# Project table of crystals of space group Pm with mean nearest-neighbour distance, formation energy and density

We ran r2SCAN+rVV10 calculations in VASP 6.6.1 on 13 crystals of space group Pm and collected their mean nearest-neighbour distance, formation energy and density in the table below.

| crystal | mean nearest-neighbour distance (Å) | formation energy (eV/atom) | density (g/cm³) |
|---|---|---|---|
| W4TeSe3S4 | 2.462 | -0.72 | 8.44 |
| WSn3Te7S | 2.781 | -0.12 | 6.66 |
| PtWTe2Se2 | 2.531 | -0.20 | 8.99 |
| WMo3Te4Se3S | 2.563 | -0.50 | 7.41 |
| GeSnTeSe | 2.704 | -0.21 | 5.91 |
| TiSnSeS3 | 2.498 | -0.96 | 4.26 |
| ZrMoTe2Se2 | 2.664 | -0.73 | 6.64 |
| Mg2ZnCu3O6 | 1.961 | -1.64 | 5.73 |
| CdSnTeSe | 2.880 | -0.42 | 6.59 |
| Sn4Se3S | 2.715 | -0.50 | 5.84 |
| NbWSe2S2 | 2.458 | -0.94 | 6.86 |
| Sn4TeSe3 | 2.783 | -0.42 | 6.12 |
| WMoO6 | 1.776 | -2.19 | 6.37 |

The formation energy ranges from -2.19 eV/atom for WMoO6 up to -0.12 eV/atom for WSn3Te7S. If you sort by mean nearest-neighbour distance, you will see the formation energy climb along with it for most of the crystals, though not for every one. For Sn4Se3S and PtWTe2Se2 the rule breaks down. The mean nearest-neighbour distance is 2.715 Å for Sn4Se3S and 2.531 Å for PtWTe2Se2, while the formation energy is -0.50 eV/atom for Sn4Se3S and -0.20 eV/atom for PtWTe2Se2, so the formation energy of Sn4Se3S is lower. Another case is CdSnTeSe against WSn3Te7S. With 2.880 Å, CdSnTeSe has a larger mean nearest-neighbour distance than WSn3Te7S with 2.781 Å, and still the formation energy of CdSnTeSe, -0.42 eV/atom, is lower than that of WSn3Te7S, -0.12 eV/atom. Split the table in two: the 8 crystals that contain tellurium average -0.41 eV/atom in formation energy, and the rest average -1.25 eV/atom.